### Volume per atom and density of states near the Fermi level for a set of crystals that contain germanium

I calculated volume per atom and density of states near the Fermi level for 10 crystals that contain germanium with rev-vdW-DF2, using VASP 6.6.1. The results are collected in the table below.

| crystal | volume per atom (Å³) | DOS within 0.2 eV of the Fermi level (states/eV per atom) |
|---|---|---|
| In2GeTe4 (R3m) | 30.0 | 0.3 |
| Ge2SnPbTe5 (P3m1) | 30.3 | 0.5 |
| GeSe (zinc blende) | 31.3 | 0.2 |
| Mn3Ge (Pm-3n) | 11.4 | 1.6 |
| NiIrSiGe (Pm) | 14.1 | 0.4 |
| GeSnSe4 (P2/m) | 24.5 | 0.2 |
| VGe2Bi (R3m) | 21.6 | 0.7 |
| GePbAs2 (R3m) | 30.8 | 0.2 |
| Ge2Sn (I4/mmm) | 21.8 | 0.5 |
| ZrTiSi2Ge2 (F222) | 16.3 | 0.4 |

In most cases a larger volume per atom goes along with a lower density of states near the Fermi level. An exception is Ge2SnPbTe5: its volume per atom (30.3 Å³) is larger than that of NiIrSiGe (14.1 Å³), yet its density of states near the Fermi level (0.5 states/eV per atom) is higher than that of NiIrSiGe (0.4 states/eV per atom). Some of these crystals exist only on paper, and calculations like these do not show whether they can all be made.